Calculated maximum shift of a host atom and maximum gap near the Fermi level for 8 point defects in crystals that contain carbon (PBE, VASP 6.6.1).

| crystal | crystal structure | defect | max. shift of a host atom (Å) | max. gap near the Fermi level (eV) |
|---|---|---|---|---|
| K2PdC2 | P-3m1 | H interstitial, cell of 31 atoms | 0.229 | 0.231 |
| Si4SnC5 | P3m1 | Li interstitial, cell of 31 atoms | 0.080 | 0.483 |
| HfSiC2 | P3m1 | C-on-Si antisite (site 2 of 3), cell of 36 atoms | 0.290 | 0.535 |
| SiC | R3m | Si vacancy (site 3 of 5), cell of 39 atoms | 0.311 | 0.712 |
| SiC7 | P-42m | Si vacancy, −1% biaxial strain in the (001) plane, cell of 31 atoms | 0.064 | 0.753 |
| CaH2CClO3 | C2/m | C interstitial, cell of 33 atoms | 0.844 | 1.687 |
| Si5GeC6 | P3m1 | C-on-Ge antisite, cell of 48 atoms | 0.287 | 1.708 |
| Si2CO6 | C2 | Si-on-C antisite, cell of 36 atoms | 0.223 | 6.043 |

No clear trend links the maximum shift of a host atom to the maximum gap near the Fermi level here. The C interstitial in CaH2CClO3 and the C-on-Ge antisite in Si5GeC6 have nearly the same maximum gap near the Fermi level (1.687 eV and 1.708 eV) but clearly different maximum shifts of a host atom (0.844 Å and 0.287 Å). The C interstitial in CaH2CClO3 has the largest maximum shift of a host atom, at 0.844 Å. The Si vacancy in SiC7 has the smallest, at 0.064 Å.